Distance to the site's neighbours and maximum gap near the Fermi level for a set of point defects in crystals that contain boron

The following 7 point defects in crystals that contain boron were calculated with GFN1-xTB, using tblite. For each crystal the table shows the distance to the site's neighbours and maximum gap near the Fermi level.

\begin{tabular}{lrrrr}
\hline
crystal & crystal structure & defect & mean distance to neighbours (Å) & max. gap near the Fermi level (eV) \\
\hline
B6PN5 & P31m & 16.7\% C & 1.623 & 5.6 \\
BN & zinc blende & Cl-doped, cell of 32 atoms & 2.090 & 5.0 \\
B2PN & P-4m2 & 25\% S & 1.904 & 2.4 \\
B6AsP5 & Cm & S-doped, cell of 36 atoms & 2.016 & 2.0 \\
BP & R-3m & 3.12\% Ge & 2.122 & 1.1 \\
BAs & I-4m2 & 25\% C, −0.8\% biaxial strain in the (001) plane & 2.065 & 1.0 \\
GaB5As6 & Pmm2 & Zn-doped, cell of 24 atoms & 2.327 & 0.2 \\
\hline
\end{tabular}

- Zn-doped GaB5As6 has the largest distance to the site's neighbours in the table (2.327 Å), and B6PN5 with 16.7% C the smallest (1.623 Å).
- Crystals with a larger maximum gap near the Fermi level mostly have a smaller distance to the site's neighbours, though this is a tendency and not a strict rule.
- Cl-doped BN and S-doped B6AsP5 go against this trend. Cl-doped BN has the larger maximum gap near the Fermi level of the two (5.0 eV against 2.0 eV), yet its distance to the site's neighbours (2.090 Å) is larger than that of S-doped B6AsP5 (2.016 Å).
- The mean distance to the site's neighbours is 1.872 Å for the 3 crystals that contain nitrogen and 2.132 Å for all others.